Calculated outward shift of the neighbours, maximum shift of a host atom and defect formation energy for point defects in crystals that contain strontium

Calculated with r2SCAN in VASP 6.6.1: outward shift of the neighbours, maximum shift of a host atom and defect formation energy of 8 point defects in crystals that contain strontium.

| crystal | crystal structure | defect | mean outward shift of neighbours (Å) | max. shift of a host atom (Å) | defect formation energy (eV) |
|---|---|---|---|---|---|
| SrAgAs | P6_3/mmc | As-on-Ag antisite, cell of 24 atoms | 0.115 | 0.1 | 0.7 |
| SrHfCu10 | P6/mmm | Cu vacancy (site 3 of 3), cell of 35 atoms | 0.086 | 0.3 | 0.1 |
| SrYPb6 | Fm-3m | Sr-on-Y antisite, cell of 32 atoms | 0.078 | 0.1 | -0.4 |
| SrCuSb | P6_3/mmc | Cu vacancy, cell of 23 atoms | -0.004 | 0.0 | 0.3 |
| CsSrCl3 | Cmcm | Cl vacancy (5-fold site), cell of 29 atoms | -0.024 | 0.0 | 4.9 |
| SrMg2Bi2 | P-3m1 | Mg vacancy, cell of 29 atoms | -0.030 | 0.1 | 2.3 |
| Sr3CaSi8 | R32 | Si vacancy (site 1 of 2), cell of 23 atoms | -0.040 | 0.6 | 1.2 |
| SrCaAsI | Pmm2 | Sr vacancy, cell of 31 atoms | -0.931 | 2.0 | 3.3 |

The defect formation energy ranges from -0.4 eV for the Sr-on-Y antisite in SrYPb6 to 4.9 eV for the Cl vacancy in CsSrCl3. Mostly, the outward shift of the neighbours is smaller in crystals whose defect formation energy is higher. The tendency does not always hold. For the As-on-Ag antisite in SrAgAs, the defect formation energy is higher than for the Sr-on-Y antisite in SrYPb6 (0.7 eV against -0.4 eV), and still its outward shift of the neighbours is larger (0.115 Å against 0.078 Å). All defects here are neutral, and atoms are exchanged with the pure elements.